For this exercise we took 10 crystals of two elements and calculated their mean nearest-neighbour distance and density with optPBE-vdW, using VASP. The results are in the table.

\begin{tabular}{lrr}
\hline
crystal & mean nearest-neighbour distance (Å) & density (g/cm³) \\
\hline
ZrTi (WC type) & 3.0387 & 5.6 \\
CdSe (P6\_222) & 2.7255 & 5.9 \\
In2S3 (R-3c) & 2.5978 & 4.7 \\
TiSe2 (CdI2 type) & 2.5772 & 5.0 \\
CdO (CsCl type) & 2.5514 & 8.3 \\
GaAs (zinc blende) & 2.5001 & 5.0 \\
PdSe2 (P2\_1/c) & 2.4611 & 6.3 \\
Ta2N (P-31m) & 2.1627 & 15.3 \\
ScN (P4\_2/mnm) & 2.1050 & 3.2 \\
GeO2 (C2/m) & 1.9168 & 5.7 \\
\hline
\end{tabular}

The mean nearest-neighbour distance was largest for ZrTi at 3.0387 Å and smallest for GeO2 at 1.9168 Å. We also compared the density with the mean nearest-neighbour distance, but in this table the two showed no clear relation.